Crystals that contain aluminium: Grüneisen parameter and cohesive energy

Calculations with r2SCAN in VASP 6.6.1 gave the Grüneisen parameter and cohesive energy of 9 crystals that contain aluminium, which are listed here.

| crystal | structure | Grüneisen parameter at 300 K | cohesive energy (eV/atom) |
|---|---|---|---|
| AlN | rock salt | 1.69 | 5.65 |
| Al2O3 | R-3c | 1.32 | 6.44 |
| AlBiO3 | R3c | 1.05 | 5.13 |
| Al6AsN5 | P31m | 0.84 | 5.32 |
| AlN | R3m | 0.79 | 5.81 |
| AlN | wurtzite | 0.75 | 5.82 |
| AlAs | zinc blende | 0.62 | 3.87 |
| AlAs | wurtzite | 0.60 | 3.86 |
| Al2O3 | Cmc2_1 | 0.06 | 6.35 |

The Grüneisen parameter varies without clear dependence on the cohesive energy in this table. AlN (rock salt) shows the largest Grüneisen parameter, 1.69, while Al2O3 (Cmc2_1) shows the smallest Grüneisen parameter, 0.06. Al2O3 (R-3c) and Al2O3 (Cmc2_1) have nearly the same cohesive energy (6.44 eV/atom and 6.35 eV/atom), but their Grüneisen parameter differs clearly: 1.32 against 0.06.